# Distance to the site's neighbours and change in volume per atom in point defects in crystals that contain silicon

For 15 point defects in crystals that contain silicon, the table gives the distance to the site's neighbours and change in volume per atom as calculated with r2SCAN in VASP.

```
crystal,crystal structure,defect,mean distance to neighbours (Å),change in volume (%)
SiGe3O8,R-3,"Al-doped, cell of 24 atoms",1.94,-0.2
SrSi2,P4_132,25% Ba,3.35,2.4
Si5GeN8,Pm,"C-doped, cell of 28 atoms",1.81,1.3
Si3N4,P31c,"O-doped, cell of 28 atoms",1.80,0.7
LaPt3Si,P4mm,"Ga-doped, cell of 30 atoms",2.47,0.6
Si2Ge5Sn,P3m1,"As-doped, cell of 32 atoms",2.51,-1.1
NiRuSi2,Pmn2_1,6.25% Al,2.50,0.5
SrAlSi,P-6m2,"In-doped, cell of 24 atoms",2.56,1.2
SiB3,Imma,"N-doped, cell of 32 atoms",1.86,-1.1
NiSi,P2_13,12.5% Cu,2.46,2.0
LaRu3Si2,P6/mmm,25% Ga,2.50,0.6
TiSi2,Fddd,12.5% V,2.63,-1.5
BeSiAs2,I-42d,"Ge-doped, cell of 32 atoms",2.33,0.1
Si2PbC3,P3m1,5.56% B,1.99,0.8
Si13Ge3,Cm,"Al-doped, cell of 32 atoms",2.43,0.8
```

Across the table, the distance to the site's neighbours and the change in volume per atom vary without a clear pattern between them.